Listed below are the lattice parameter a and density of 10 crystals with the rock-salt structure, as calculated with revPBE+D3(BJ) in CP2K. The mean atomic mass is not a result of the calculations. It follows directly from the chemical formula.

| crystal | a (Å) | mean atomic mass (u) | density (g/cm³) |
|---|---|---|---|
| CaO | 4.8024 | 28 | 3.4 |
| CaS | 5.6307 | 36 | 2.7 |
| RbH | 6.0135 | 43 | 2.6 |
| LiBr | 5.3496 | 43 | 3.8 |
| CaSe | 5.8634 | 60 | 3.9 |
| NaI | 6.3695 | 75 | 3.9 |
| RbBr | 6.9760 | 83 | 3.2 |
| KI | 7.0340 | 83 | 3.2 |
| LaAs | 6.1020 | 107 | 6.3 |
| LaTe | 6.3850 | 133 | 6.8 |

As a tendency, mean atomic mass and lattice parameter a rise together. Entries with a higher mean atomic mass generally show a larger lattice parameter a. Not every pair follows this. LaTe has a higher mean atomic mass than KI, 133 u against 83 u, yet its lattice parameter a is smaller: 6.3850 Å against 7.0340 Å. The 3 crystals that contain calcium have a mean lattice parameter a of 5.4322 Å. For the others, the mean is 6.3185 Å. At the top end of the lattice parameter a range stands KI with 7.0340 Å. The bottom end is CaO with 4.8024 Å. In the series CaO 4.8024 Å, CaS 5.6307 Å, CaSe 5.8634 Å, only one element changes, moving down its group, and the lattice parameter a rises step by step.